Surface energy and mean nearest-neighbour distance of films with (10-10) faces

For 12 films with (10-10) faces we compute the surface energy and mean nearest-neighbour distance with PET-OMat-S, using UPET 0.3.1, and collect the results in the table below.

| crystal | crystal structure | film | surface energy (J/m²) | mean nearest-neighbour distance (Å) |
|---|---|---|---|---|
| InNi3(10-10) | P6_3/mmc | 13.7 Å | 1.285 | 2.5112 |
| AgPtBi2(10-10) | P-3m1 | 3.8 Å | 0.424 | 2.7958 |
| GaP(10-10) | wurtzite | 10.1 Å | 0.644 | 2.3409 |
| Ni(10-10) | hcp | 8.6 Å | 2.054 | 2.4271 |
| Pb3Te2Se(10-10) | P-3m1 | 7.9 Å | 0.295 | 2.9976 |
| ZrS(10-10) | NiAs type | 8.7 Å | 0.998 | 2.5744 |
| HfOs2(10-10) | P6_3/mmc | 4.5 Å | 2.680 | 2.6336 |
| Mn2P(10-10) | P-62m | 10.4 Å | 1.957 | 2.3151 |
| MgS(10-10) | P6_3mc | 10.5 Å | 0.839 | 2.3849 |
| Be2Fe(10-10) | P6_3/mmc | 7.2 Å | 2.917 | 2.1559 |
| AlSb(10-10) | wurtzite | 7.6 Å | 0.479 | 2.6470 |
| Al2InN3(10-10) | P-3m1 | 10.5 Å | 2.607 | 1.9630 |

For the surface energy, Be2Fe(10-10) marks the upper end of the table at 2.917 J/m², and Pb3Te2Se(10-10) marks the lower end at 0.295 J/m². The surface energy and the mean nearest-neighbour distance largely run against each other: where the surface energy is higher, the mean nearest-neighbour distance is usually smaller. One exception concerns HfOs2(10-10) and GaP(10-10): HfOs2(10-10) has the higher surface energy, 2.680 J/m² compared with 0.644 J/m², but its mean nearest-neighbour distance, 2.6336 Å, is larger than the 2.3409 Å of GaP(10-10).